The values below are calculated, not measured. They give the maximum atomic spin moment and maximum gap near the Fermi level of 12 point defects in crystals that contain oxygen, from PBEsol runs in the unnamed code.

| crystal | crystal structure | defect | max. spin moment of an atom (μB) | max. gap near the Fermi level (eV) |
|---|---|---|---|---|
| CaCl2O4 | – | Ca vacancy, sheet, cell of 27 atoms | 0.07 | 2.703 |
| Al2O3 | R3m | Zn-doped, cell of 35 atoms | 0.10 | 3.944 |
| LuVO4 | I4_1/a | Ge-doped, cell of 24 atoms | 0.11 | 2.460 |
| ZrO2 | P4_2/nmc | Ga-doped, cell of 24 atoms | 0.12 | 3.974 |
| SrSiO3 | C2/c | Sb-doped, cell of 30 atoms | 0.27 | 1.957 |
| BeO | wurtzite | 6.25% P | 0.30 | 4.059 |
| CsIO3 | R3m | I interstitial, cell of 36 atoms | 0.33 | 1.444 |
| Ta2O5 | Pmmn | 2.5% As | 0.43 | 0.503 |
| SrO2 | Cmcm | Sc-doped, cell of 48 atoms | 0.60 | 2.143 |
| SnO2 | rutile | 25% Na | 0.69 | 1.149 |
| KAgO | I4/mmm | Co-doped, cell of 36 atoms | 1.60 | 0.746 |
| BiFeO3 | R3c | Cr-doped, cell of 30 atoms | 3.59 | 0.464 |

Of all crystals here, Cr-doped BiFeO3 has the largest maximum atomic spin moment. Its value is 3.59 μB. The smallest maximum atomic spin moment belongs to the Ca vacancy in CaCl2O4, with 0.07 μB. Crystals with a larger maximum atomic spin moment mostly have a smaller maximum gap near the Fermi level. There are exceptions. Compare BeO with 6.25% P and the Ca vacancy in CaCl2O4: maximum atomic spin moment 0.30 μB and 0.07 μB, maximum gap near the Fermi level 4.059 eV and 2.703 eV. Here the crystal with the larger maximum atomic spin moment has the larger maximum gap near the Fermi level, against the trend.